Below are 17 crystals that contain copper. Their Young's modulus and maximum zone-centre phonon frequency without LO shift were calculated using PET-OMat-S as implemented in UPET. The mean atomic mass column is derived from the formula and is not a result of the runs.

| crystal | structure | Young's modulus (GPa) | max. phonon at Γ, no LO shift (cm⁻¹) | mean atomic mass (u) |
|---|---|---|---|---|
| CdCu3O4 | Cm | 47.1 | 457.69 | 45.88 |
| AlInCu2Te4 | I-4 | 52.6 | 285.96 | 97.41 |
| Al8Ni5Cu2Ru | Cmmm | 171.4 | 379.53 | 46.09 |
| AlNiCu2 | Cmmm | 113.0 | 316.19 | 53.19 |
| ZnCu2GeSe4 | I-4 | 72.5 | 241.53 | 72.62 |
| In2CuAuSn6 | C2 | 36.5 | 152.23 | 120.24 |
| CuAuSb | Pmm2 | 42.9 | 161.21 | 127.43 |
| Li2CuP | Cmcm | 66.1 | 423.26 | 27.10 |
| CuAgAuSn | P3m1 | 30.5 | 205.95 | 121.77 |
| Cu3Pb | R-3m | 52.5 | 243.11 | 99.46 |
| CoCuPt | I4mm | 214.6 | 249.07 | 105.85 |
| GaCuSeS | Cc | 80.4 | 318.31 | 61.08 |
| Co3Cu3Sb2 | P4mm | 132.9 | 238.68 | 76.37 |
| Cu3Ru | P4/mmm | 144.8 | 240.71 | 72.93 |
| Cu6Te2SeS3 | P3m1 | 31.9 | 327.22 | 67.64 |
| Al2GaCu2 | P3m1 | 78.8 | 315.53 | 50.16 |
| CoCuSb4 | Fdd2 | 75.8 | 228.23 | 101.59 |

On the whole, the maximum zone-centre phonon frequency without LO shift is lower where the mean atomic mass is higher. One exception is CoCuPt, whose mean atomic mass of 105.85 u is higher than the 76.37 u of Co3Cu3Sb2, whilst its maximum zone-centre phonon frequency without LO shift, 249.07 cm⁻¹, is higher than 238.68 cm⁻¹.

Some of these crystals exist only on paper, and calculations of this sort do not show which of them can be made.